The table below lists the lattice parameter b, lattice parameter a and minimum optical phonon frequency of 9 crystals of space group I2_12_12_1. All values were calculated with SevenNet-l3i5 in SevenNet.

```
crystal   b (Å)   a (Å)  min. optical phonon at Γ (cm⁻¹)
MgZnSiO4   6.98  6.5688                             96.0
ZnGeSeC    5.15  5.0387                             91.8
LiGaSeS    5.83  5.6818                             80.7
ZnSiSbP    5.80  5.6570                             80.5
LiInSeS    5.94  5.8478                             74.6
ZnSnAsP    5.85  5.7698                             69.4
GaInAsN    5.43  5.2427                             69.2
ZnGeSbP    5.86  5.7424                             62.4
LaGeNO2    5.60  5.5498                           −194.1
```

The lattice parameter b ranges from 5.15 Å for ZnGeSeC to 6.98 Å for MgZnSiO4. The table shows a tendency for the lattice parameter b to increase along with the lattice parameter a, such that crystals with a larger lattice parameter a mostly have a larger lattice parameter b. A counterexample is provided by ZnSnAsP and ZnGeSbP. With a lattice parameter a of 5.7698 Å, ZnSnAsP exceeds the 5.7424 Å of ZnGeSbP in this respect, yet its lattice parameter b is smaller: 5.85 Å, as opposed to 5.86 Å for ZnGeSbP. By convention, imaginary phonon frequencies are listed in the table as negative numbers. Their presence means that the crystal is unstable in the form considered.